Results on minimum optical phonon frequency and lattice parameter a for crystals of space group I4/m that contain oxygen

The table below lists the minimum optical phonon frequency and lattice parameter a of 16 crystals of space group I4/m that contain oxygen, as calculated with SevenNet-0 in SevenNet. The column for mean atomic mass requires no calculation, since it is determined by the formula.

```
crystal    min. optical phonon at Γ (cm⁻¹)  mean atomic mass (u)   a (Å)
Ca2LiRuO6                           −70.05                    28  5.3242
Lu2ScAlO6                          −238.46                    52  5.3996
CuPb2TeO6                           −77.08                    70  5.4431
Ca2CoReO6                          −139.45                    42  5.5541
Lu2YAlO6                           −268.73                    56  5.5759
Mg2ZrHfO6                          −280.66                    41  5.6245
Ca2ZrSnO6                          −169.97                    39  5.6801
Sr2HfRuO6                           −57.68                    55  5.6872
Ca2ZrHfO6                          −171.79                    45  5.6903
ZrHfCd2O6                          −206.92                    59  5.6991
ZrRuPb2O6                           −87.49                    70  5.7336
HfCd2PbO6                          −211.24                    71  5.7708
Sr2ZrTaO6                           −38.64                    54  5.7861
Sr2ZrHfO6                           −82.86                    54  5.8079
ZrSnPb2O6                           −84.02                    72  5.8355
Sr2TaSbO6                          −115.00                    57  5.8818
```

For these crystals, minimum optical phonon frequency and lattice parameter a appear to vary independently of each other.

Any negative entry in the table of phonon frequencies should be read as an imaginary frequency. Such a value indicates that the structure, as given, is not stable.